The table lists Young's modulus, mean nearest-neighbour distance and density for 12 crystals that contain tellurium. All values were calculated with WC in SIESTA.

| crystal | structure | Young's modulus (GPa) | mean nearest-neighbour distance (Å) | density (g/cm³) |
|---|---|---|---|---|
| Hg2TeSe | R3m | 37.3 | 2.71 | 7.9 |
| SnPb3Te4 | Pm-3m | 71.9 | 3.22 | 7.8 |
| MgNi2Te3 | P6_322 | 73.5 | 2.71 | 7.1 |
| Cu2HgSiTe4 | I-42m | 53.5 | 2.60 | 6.4 |
| Sn3TeSe2 | Immm | 68.9 | 3.02 | 6.2 |
| RbTlTe2 | P6_3/mmc | 22.8 | 3.22 | 6.2 |
| Zn3PbTe4 | P-43m | 7.1 | 2.71 | 5.9 |
| AlGaAg2Te4 | I-4 | 42.3 | 2.67 | 5.7 |
| SrTe2 | I4/mcm | 51.2 | 3.03 | 5.6 |
| Zn2TeSe | P3m1 | 61.7 | 2.49 | 5.6 |
| ZnTe | zinc blende | 59.5 | 2.65 | 5.6 |
| Zn2TeS | P3m1 | 60.7 | 2.40 | 5.2 |

Knowing the mean nearest-neighbour distance of a crystal here says little about its Young's modulus. MgNi2Te3 has the highest Young's modulus in the table, at 73.5 GPa. Zn3PbTe4 has the lowest, at 7.1 GPa.